# A table of band gap and mean nearest-neighbour distance for films with (11-20) faces

For this table we took 13 films with (11-20) faces and ran r2SCAN calculations in the unnamed plane-wave code to get their band gap and mean nearest-neighbour distance.

```
crystal	crystal structure	film	band gap (eV)	mean nearest-neighbour distance (Å)
MgSiO3(11-20)	R-3	4.7 Å	4.5	1.752
GaCuO2(11-20)	R-3m	7.4 Å	0.9	1.859
Nb3W2Si5C10(11-20)	–	8 Å, W at the surface	0.0	1.896
Li2NbBiO6(11-20)	R-3	10.5 Å	1.4	1.942
VMoN2(11-20)	P-6m2	5.6 Å	0.0	1.972
Si3C(11-20)	R3m	8.2 Å	0.0	1.989
AlGaAsN(11-20)	P3m1	7.2 Å	0.9	1.993
TaSi2SnC2(11-20)	P3m1	9.3 Å	0.0	2.027
Si6GeC(11-20)	R3m	3.7 Å	0.7	2.098
La2O3(11-20)	P-3m1	5.9 Å	2.8	2.307
Ti2Pt2SiGe(11-20)	R3m	8.3 Å	0.2	2.480
In3AsP2(11-20)	P3m1	8.3 Å	1.5	2.547
ScTe(11-20)	NiAs type	18.2 Å	0.0	2.906
```

Between band gap and mean nearest-neighbour distance we found no clear relation in this table. Of all the crystals, ScTe(11-20) had the largest mean nearest-neighbour distance, 2.906 Å, and MgSiO3(11-20) had the smallest mean nearest-neighbour distance, 1.752 Å.